For 10 crystals of three elements, effective hole mass, band gap and effective electron mass were calculated with TASK in VASP. The table sums up what came out. Structural relaxation was done separately and earlier, with r2SCAN+D3(BJ).

| crystal | structure | hole mass (mₑ) | band gap (eV) | electron mass (mₑ) |
|---|---|---|---|---|
| Si3GeO8 | I-42m | 2.664 | 5.7 | 0.596 |
| ZrMo2O8 | C2/m | 2.472 | 3.8 | 1.044 |
| Al2GaTe3 | C2/m | 0.550 | 2.3 | 0.393 |
| Si3GeS8 | I-42m | 0.924 | 2.1 | 0.579 |
| In2SeS | Cm | 0.408 | 2.0 | 0.300 |
| Ga2SeS | Cm | 0.379 | 1.9 | 0.339 |
| ZnSiSe3 | R-3 | 0.400 | 1.9 | 0.501 |
| H4C8N | P-1 | 3.266 | 1.7 | 2.396 |
| ZrHfS4 | P-3m1 | 0.885 | 1.6 | 0.814 |
| AsTeI | P3m1 | 0.562 | 1.4 | 0.806 |

H4C8N comes out on top for effective electron mass with 2.396 mₑ, while In2SeS sits at the bottom with 0.300 mₑ. Sorting by effective hole mass mostly sorts by effective electron mass as well: crystals with a larger effective hole mass generally show a larger effective electron mass. Si3GeO8 and ZrHfS4 are a case where it does not hold. Si3GeO8 has 2.664 mₑ for effective hole mass and ZrHfS4 has 0.885 mₑ, yet the effective electron mass of Si3GeO8 is smaller, at 0.596 mₑ against 0.814 mₑ. Si3GeS8 and AsTeI do not follow the trend either. The effective hole mass of Si3GeS8 is larger (0.924 mₑ versus 0.562 mₑ), while its effective electron mass is smaller (0.579 mₑ versus 0.806 mₑ for AsTeI). Averaged over the 3 crystals that contain selenium, the effective electron mass is 0.380 mₑ. The others average 0.947 mₑ.